Given below: volume per atom and density of states near the Fermi level of 13 crystals that contain lead. All values were calculated with PBE, using CP2K 2026.2.

\begin{tabular}{lrrr}
\hline
crystal & structure & volume per atom (Å³) & DOS within 0.2 eV of the Fermi level (states/eV per atom) \\
\hline
MnCo2RuPb2 & P-3m1 & 16.237 & 0.553 \\
Ni3PtSi2Pb2 & Pm & 16.838 & 0.382 \\
Re2Pb & I4/mmm & 19.259 & 0.697 \\
HfTi2PbS6 & P4/mmm & 20.343 & 0.559 \\
VPbS3 & cubic perovskite & 20.464 & 0.692 \\
LiPb2C4 & Amm2 & 21.601 & 0.330 \\
Si3Ge4Pb2C & R3m & 23.440 & 0.206 \\
LiPb & CsCl type & 23.527 & 0.343 \\
ZrPbSbN & P3m1 & 24.680 & 0.439 \\
GePb2C & P6\_3mc & 26.476 & 0.339 \\
GePbBiP & R3m & 32.047 & 0.382 \\
Sr2In2SnPb & P3m1 & 34.524 & 0.301 \\
GeSn2Pb2 & R3m & 36.774 & 0.200 \\
\hline
\end{tabular}

Range of the volume per atom: from 16.237 Å³ for MnCo2RuPb2 to 36.774 Å³ for GeSn2Pb2. Crystals with a larger volume per atom mostly have a lower density of states near the Fermi level. This does not hold for GePbBiP and Si3Ge4Pb2C. The volume per atom of GePbBiP, 32.047 Å³, exceeds the 23.440 Å³ of Si3Ge4Pb2C, but the density of states near the Fermi level of GePbBiP is higher: 0.382 states/eV per atom against 0.206 states/eV per atom. Average volume per atom of the 4 crystals that contain germanium: 29.684 Å³. Of the others: 21.941 Å³.